**Films that contain hafnium: calculated ionisation energy and mean nearest-neighbour distance**

We consider 17 films that contain hafnium. Their ionisation energy and mean nearest-neighbour distance were calculated at the PBE level with VASP and are listed in the table.

| crystal | crystal structure | film | ionisation energy (eV) | mean nearest-neighbour distance (Å) |
|---|---|---|---|---|
| Hf3W2O10(001) | – | 8 Å, W at the surface | 3.9 | 1.945 |
| MgHfN2(110) | I-42d | 6.9 Å | 3.8 | 2.017 |
| HfTiO4(100) | C2/m | 5.1 Å | 6.0 | 1.957 |
| HfSiC2(11-20) | R3m | 5.0 Å | 3.7 | 1.932 |
| MgHf2O5(001) | Cmcm | 10.5 Å | 5.4 | 1.967 |
| HfWO4(100) | P2_1 | 5.0 Å | 4.8 | 1.986 |
| HfPtSi(110) | half-Heusler | 4.3 Å | 4.0 | 2.535 |
| SrHfO3(100) | I4/mcm | 5.8 Å | 5.3 | 2.095 |
| HfMoN2(11-20) | P-6m2 | 4.4 Å | 3.5 | 2.113 |
| Hf5S2O8(001) | – | 13 Å, S at the surface | 6.9 | 2.116 |
| HfSiO4(100) | I-4m2 | 3.7 Å | 7.4 | 1.773 |
| HfSnO4(100) | Cmmm | 6.8 Å | 7.7 | 2.016 |
| HfSnS4(110) | Imma | 7.8 Å | 6.2 | 2.456 |
| ZrHfO4(100) | I-4m2 | 8.0 Å | 6.7 | 2.002 |
| HfAl2CdO6(11-20) | P-3m1 | 3.4 Å | 6.5 | 1.872 |
| HfO2(100) | I4_1/amd | 4.0 Å | 7.1 | 1.978 |
| ZrHfTi2O8(100) | I-4m2 | 10.2 Å | 7.0 | 1.866 |

The mean nearest-neighbour distance does not follow the ionisation energy in any evident way here.